## Density, minimum direct gap and mean nearest-neighbour distance in crystals that contain germanium

This entry lists 14 crystals that contain germanium together with their density, minimum direct gap and mean nearest-neighbour distance, which I obtained from PBE calculations in CP2K. The mean atomic mass is determined by the formula and is not a computed result.

```
crystal             density (g/cm³)  minimum direct gap (eV)  mean nearest-neighbour distance (Å)  mean atomic mass (u)
Hf3GeO8 (P-4m2)               9.214                    1.045                               2.0049                  61.3
SiGe3O8 (C2/m)                5.485                    1.548                               1.8467                  31.2
Ge4Te2SeS (Pmm2)              5.368                    0.251                               2.7231                  82.1
Ge2C3 (R-3m)                  5.348                    0.339                               1.7852                  36.3
Ge8Te3Se3S2 (Pmm2)            5.263                    0.563                               2.6300                  79.1
Si2GeSnO8 (I-4m2)             4.964                    0.933                               1.7132                  31.3
Ti3GeO8 (C2/m)                4.523                    1.323                               1.9429                  28.7
Si3Ge2C5 (R3m)                4.302                    3.068                               1.9156                  29.0
SiGe2 (I4_1/amd)              4.221                    0.549                               2.4377                  57.8
Al4GeO8 (C2/m)                3.853                    3.628                               1.8143                  23.7
Si4GeC5 (I-4m2)               3.759                    1.837                               1.9073                  24.5
GeO2 (P4_32_12)               3.736                    3.118                               1.7713                  34.9
Al2SiGeO7 (Cm)                3.729                    3.402                               1.7167                  24.2
Si2Ge (I-4m2)                 3.317                    0.625                               2.4005                  42.9
```

- The largest mean nearest-neighbour distance here belongs to Ge4Te2SeS, at 2.7231 Å. At the other end is Si2GeSnO8, with 1.7132 Å.
- On the whole, the mean atomic mass is higher where the mean nearest-neighbour distance is larger.
- Compare Ti3GeO8 with Ge2C3: the first has the larger mean nearest-neighbour distance (1.9429 Å against 1.7852 Å) and still the lower mean atomic mass (28.7 u against 36.3 u).

PBE usually gives volumes slightly larger than measured, and so densities slightly too low.